The table below lists the band gap and electron affinity of 10 films with (100) faces that contain oxygen, all calculated with PBE in VASP 6.6.1. The crystal structures had been relaxed beforehand with PBEsol.

```
crystal,crystal structure,film,band gap (eV),electron affinity (eV)
WO3(100),P4/ncc,13.2 Å,1.1,7.451
TiSiO4(100),Cmmm,15.6 Å,1.0,6.520
HfSnO4(100),Cmmm,13.6 Å,1.5,5.952
Hf2Ti2SO7(100),–,"8 Å, S at the surface",2.9,4.429
SiO2(100),rutile,12.6 Å,4.7,3.845
HfTiO4(100),–,"8 Å, O at the surface",3.0,3.779
Sr2ZrTiO6(100),I4/m,11.2 Å,3.0,3.120
BaBiBrO2(100),I4mm,4.1 Å,2.8,2.724
SrHfO3(100),I4/mcm,11.4 Å,4.0,2.067
ZrHfO4(100),Pmmn,8.9 Å,3.1,1.991
```

The electron affinity is largest for WO3(100) (7.451 eV) and smallest for ZrHfO4(100) (1.991 eV). On the whole, the band gap is smaller in crystals whose electron affinity is larger, although not in every case. The tendency breaks down for SiO2(100) and BaBiBrO2(100): SiO2(100) has the larger electron affinity of the two (3.845 eV against 2.724 eV), yet its band gap (4.7 eV) is larger than that of BaBiBrO2(100) (2.8 eV). Although SiO2(100) and HfTiO4(100) share nearly the same electron affinity (3.845 eV versus 3.779 eV), they differ clearly in band gap, at 4.7 eV and 3.0 eV.